The table collects SevenNet-l3i5+D3(BJ) results from SevenNet 0.13.0 for the change in volume per atom and distance to the site's neighbours of 9 point defects in crystals that contain tantalum.

| crystal | crystal structure | defect | change in volume (%) | mean distance to neighbours (Å) |
|---|---|---|---|---|
| Ta3N5 | Cmcm | Re-doped, cell of 48 atoms | -0.53 | 2.0694 |
| TaAlFe2 | Heusler | Co-doped, cell of 32 atoms | -0.04 | 2.5382 |
| TaNbO5 | Amm2 | W-doped, +2.4% biaxial strain in the (001) plane, cell of 28 atoms | 0.02 | 2.0060 |
| LaYTa2O8 | P2 | Sn-doped, cell of 24 atoms | 1.05 | 2.1073 |
| LiTaO3 | R3c | Rh-doped, cell of 40 atoms | 1.25 | 2.2020 |
| K2TaNbO6 | P4/mmm | Zr-doped, cell of 40 atoms | 1.89 | 2.0982 |
| Li2TaNbO6 | R3 | Na-doped, cell of 40 atoms | 1.98 | 2.3094 |
| Ta2O5 | C2/m | N-doped, cell of 28 atoms | 2.21 | 1.8965 |
| Ba2ScTaO6 | Amm2 | 8.33% P | 5.80 | 2.3357 |

No consistent trend links the distance to the site's neighbours to the change in volume per atom among the crystals listed. Co-doped TaAlFe2 has the largest distance to the site's neighbours in the table (2.5382 Å), and N-doped Ta2O5 has the smallest distance to the site's neighbours (1.8965 Å).